Computed minimum direct gaps across crystals of space group Imm2 that contain phosphorus

Table of minimum direct gaps, calculated with HSE06 in the unnamed code, covering 10 crystals of space group Imm2 that contain phosphorus. Structures were relaxed beforehand with r2SCAN. Mean atomic mass comes straight from the formula, not from the calculations.

| crystal | minimum direct gap (eV) | mean atomic mass (u) |
|---|---|---|
| CuSi2P3 | 0.292 | 35 |
| AgSi2P3 | 0.381 | 43 |
| Al2Ga2InP5 | 2.145 | 46 |
| AlGa2AsP2 | 2.509 | 51 |
| Al3SbAsP | 1.875 | 51 |
| Ga2In3P5 | 1.737 | 64 |
| Ga3SbAsP | 1.072 | 73 |
| GaIn4As2P3 | 0.956 | 77 |
| GaIn4Sb2P3 | 0.421 | 87 |
| In3SbAsP | 0.403 | 95 |

Of all entries, AlGa2AsP2 shows the largest minimum direct gap (2.509 eV) and CuSi2P3 the smallest (0.292 eV). No clear trend links the minimum direct gap to the mean atomic mass here.